Formation energy, volume per atom and density of crystals that contain strontium

For 11 crystals that contain strontium, the formation energy, volume per atom and density were calculated with MACE-MPA-0+D3(BJ), using MACE 0.3.16. The results are given in the following table. Values of the mean atomic mass were taken from the chemical formula and did not come from the calculations.

```
crystal,mean atomic mass (u),formation energy (eV/atom),volume per atom (Å³),density (g/cm³)
CsSrCl3 (cubic perovskite),65,-2.533,36.179,3.001
SrCaTi2O6 (P4/mmm),32,-3.352,11.779,4.503
Sr4As2O (I4/mmm),74,-1.715,26.965,4.542
Sr2CaTi2O7 (I4mm),35,-3.335,12.653,4.626
SrTiO3 (P4/mbm),37,-3.390,12.036,5.063
BaSrTi2O6 (R3m),42,-3.348,12.585,5.498
BaSrTi2O6 (P4mm),42,-3.354,12.515,5.529
BaSrTi2O6 (P4/mmm),42,-3.348,12.444,5.560
BaSrZr2O6 (P4/mmm),50,-3.448,14.852,5.628
Sr2In2O5 (Ima2),54,-2.343,15.801,5.662
BaSrTiSnO6 (I-4),49,-2.910,13.102,6.178
```

Crystals with a higher mean atomic mass generally also had a larger volume per atom. This did not hold for BaSrTi2O6 (P4/mmm) and Sr2CaTi2O7. The mean atomic mass of BaSrTi2O6 (P4/mmm), 42 u, exceeded that of Sr2CaTi2O7, 35 u, but the volume per atom of BaSrTi2O6 (P4/mmm) was smaller, at 12.444 Å³ against 12.653 Å³. The largest volume per atom in the table was found for CsSrCl3 (36.179 Å³), the smallest for SrCaTi2O6 (11.779 Å³).